Results for crystals that contain caesium: effective hole mass and formation energy

For this part of the work we calculated the effective hole mass and formation energy of 8 crystals that contain caesium, using PW91 as implemented in SIESTA, and the results are collected in the table below. No calculation stands behind the mean atomic mass, which we obtained from the formula of each crystal.

```
crystal        structure  hole mass (mₑ)  formation energy (eV/atom)  mean atomic mass (u)
Cs2CaHgF6          Fm-3m            1.64                       -2.99                  62.0
Cs3CdPb2F9         P-3m1            1.17                       -2.67                  73.1
Cs3Cd2PbF9         P-3m1            1.15                       -2.66                  66.8
Cs2HgPdI3Cl3        Fmm2            0.89                       -1.20                 106.0
Cs2HgPdICl5         I4mm            0.63                       -1.32                  87.7
Cs2Pb2Br3Cl3        Amm2            0.28                       -1.75                 102.6
Cs2SnPbBr3Cl3         Pm            0.21                       -1.71                  93.8
Cs2Sn2Br3Cl3        Amm2            0.14                       -1.67                  84.9
```

The table suggests that a higher formation energy goes, more often than not, with a higher mean atomic mass. The comparison between Cs2HgPdICl5 and Cs2Pb2Br3Cl3 runs the other way. Although the formation energy of Cs2HgPdICl5 is higher, at -1.32 eV/atom against -1.75 eV/atom, its mean atomic mass is lower, at 87.7 u against 102.6 u.